The density and volume per atom shown below were not measured but calculated, with PBE in VASP 6.6.1, for 11 crystals that contain copper. We should keep in mind that the mean atomic mass is fixed by the formula and is therefore not a calculated result.

| crystal | structure | mean atomic mass (u) | density (g/cm³) | volume per atom (Å³) |
|---|---|---|---|---|
| CuW3 | Pm-3n | 153.8 | 16.75 | 15.24 |
| CdCuI3 | cubic perovskite | 111.3 | 5.66 | 32.69 |
| CuMo2 | P6/mmm | 85.1 | 9.41 | 15.03 |
| NbCu2 | fluorite | 73.3 | 7.04 | 17.29 |
| Cd2CuB2 | P6/mmm | 62.0 | 5.71 | 18.03 |
| AlCu6 | Fm-3m | 58.3 | 7.16 | 13.52 |
| Cu3O | Im-3m | 51.7 | 6.90 | 12.43 |
| Cu2O | Pn-3m | 47.7 | 5.95 | 13.32 |
| Ti3Al3Cu2 | P4/mmm | 44.0 | 4.86 | 15.02 |
| Al2Cu | P-6m2 | 39.2 | 4.39 | 14.83 |
| CuO2 | P6/mmm | 31.8 | 4.35 | 12.15 |

Of all the crystals listed, CdCuI3 has the largest volume per atom (32.69 Å³) and CuO2 the smallest (12.15 Å³). As a rule of thumb for this table, a higher mean atomic mass mostly comes with a larger volume per atom, even if not every pair of crystals follows it.

We should not expect the rule to hold for every pair. For Cu3O and Al2Cu, the mean atomic mass values are 51.7 u and 39.2 u, so Cu3O has the higher one, but the volume per atom values are 12.43 Å³ and 14.83 Å³, and the volume per atom of Cu3O is smaller. Another case worth looking at is CuW3, whose mean atomic mass of 153.8 u is higher than the 62.0 u of Cd2CuB2, while its volume per atom of 15.24 Å³ is nevertheless smaller than the 18.03 Å³ we find for Cd2CuB2.

PBE usually gives volumes slightly larger than measured ones, and so densities that are slightly too low.